The table below lists the surface energy, ionisation energy and minimum direct gap of 11 films that contain nitrogen, all calculated with PBE in VASP 6.6.1.

```
crystal         crystal structure    film  surface energy (J/m²)  ionisation energy (eV)  minimum direct gap (eV)
AlN(10-10)               wurtzite  10.8 Å                   2.13                     5.6                     2.69
Sc3InN4(010)                 C2/m   6.5 Å                   2.12                     4.2                     1.00
Al5InN6(10-10)               P31m   9.6 Å                   2.07                     6.0                     2.36
AlB2N3(100)                 I-4m2   8.2 Å                   1.94                     5.4                     1.55
GaAlN2(010)                Pmc2_1  16.5 Å                   1.63                     5.7                     2.30
InN(110)              zinc blende   5.4 Å                   1.30                     5.1                     0.77
ScAlIn2N4(010)                 Cm   6.9 Å                   1.30                     4.9                     1.23
Sc3GaN4(100)               I4/mmm   6.7 Å                   1.02                     3.8                     1.03
Y2Sc3N5(110)               I4/mmm   4.7 Å                   0.96                     3.0                     0.50
Sc2GaN3(010)                 Immm   4.5 Å                   0.83                     4.0                     1.45
Ca2NCl(11-20)               P-3m1   7.2 Å                   0.78                     2.6                     0.87
```

Of the crystals listed, AlN(10-10) has the highest surface energy (2.13 J/m²) and Ca2NCl(11-20) the lowest (0.78 J/m²). There is a tendency, rather than a strict rule, for a higher ionisation energy to accompany a higher surface energy. The trend does not hold for GaAlN2(010) and Sc3InN4(010). Although the ionisation energy of GaAlN2(010) is higher (5.7 eV against 4.2 eV), its surface energy of 1.63 J/m² is lower than the 2.12 J/m² of Sc3InN4(010). Another counter-example is given by Al5InN6(10-10) and AlN(10-10). Although Al5InN6(10-10) has a higher ionisation energy (6.0 eV, against 5.6 eV for AlN(10-10)), its surface energy of 2.07 J/m² is lower than the 2.13 J/m² found for AlN(10-10). Averaged over the 5 crystals that contain aluminium, the surface energy is 1.81 J/m². For the remaining crystals it is 1.17 J/m².